**Computed density and mean nearest-neighbour distance for a set of crystals that contain hafnium**

We calculated the density and mean nearest-neighbour distance of 13 crystals that contain hafnium at the MACE-MPA-0 level with MACE 0.3.16. The values are listed in the table below.

```
crystal,density (g/cm³),mean nearest-neighbour distance (Å)
HfSi4GeP8 (I-4),3.8,2.2937
HfSi2GeSn2N8 (Pm),5.7,1.8511
HfTiTaVSi8 (Cm),6.5,2.4861
HfGe2N4 (Pm),6.5,1.8841
BaHfAl2O6 (R32),6.9,2.0158
Zr4HfN5 (I4/m),8.4,2.2698
HfVIrWO8 (Pmmm),8.6,2.0123
HfTiZnPd (P4mm),9.7,2.7618
Hf2NbVC4 (Pmmm),9.9,2.2247
HfVWC2 (R3m),12.1,2.1394
Hf3Ge2 (P4/mbm),12.1,2.7040
Hf3O (P312),13.3,2.2823
HfTaWC3 (Imm2),14.2,2.2256
```

Within this set, the mean nearest-neighbour distance shows no systematic dependence on the density. Averaged over the 3 crystals that contain silicon, the density is 5.3 g/cm³. For the other crystals the average is 10.2 g/cm³.